Calculated Fermi velocity, density of states near the Fermi level, elastic constant C44 and transverse speed of sound of crystals of two elements

Here you will find 12 crystals of two elements with their Fermi velocity, density of states near the Fermi level, elastic constant C44 and transverse speed of sound, each value calculated using LDA as implemented in the unnamed plane-wave code.

```
crystal,mean Fermi velocity (×10⁵ m/s),DOS within 0.2 eV of the Fermi level (states/eV per atom),C44 (GPa),transverse speed of sound (km/s)
TiN (rock salt),7.4,0.4,177.72,6.197
TaPt3 (Cu3Au type),2.6,1.2,84.57,2.017
ThPt3 (Cu3Au type),2.0,0.5,53.07,1.716
NbPt3 (Cu3Au type),2.6,1.3,104.26,2.254
Zn2Ge (antifluorite),10.5,0.2,20.36,1.489
MnFe (CsCl type),3.0,1.2,179.51,3.598
CdAg (P4/mmm),14.7,0.2,61.51,1.476
YRh (CsCl type),4.8,0.5,41.38,2.105
TiPt3 (Cu3Au type),2.6,0.4,162.48,2.687
FeCo (CsCl type),3.3,0.9,156.27,3.363
ThRh3 (Cu3Au type),4.7,0.8,101.25,2.596
VPt3 (Cu3Au type),2.7,1.1,161.54,2.653
```

The highest transverse speed of sound in the table belongs to TiN, at 6.197 km/s. At the other end, CdAg has the lowest transverse speed of sound, at 1.476 km/s. The transverse speed of sound mostly follows the elastic constant C44. Crystals whose elastic constant C44 is higher generally show a higher transverse speed of sound. CdAg runs against this trend. Its elastic constant C44 is higher than that of YRh (61.51 GPa against 41.38 GPa), yet its transverse speed of sound is lower (1.476 km/s against 2.105 km/s). The transverse speed of sound declines steadily through VPt3 2.653 km/s, NbPt3 2.254 km/s, TaPt3 2.017 km/s, where only one element changes, each time to the next one down the same group. A similar elastic constant C44 does not guarantee a similar transverse speed of sound. Compare TiN (177.72 GPa, 6.197 km/s) with MnFe (179.51 GPa, 3.598 km/s).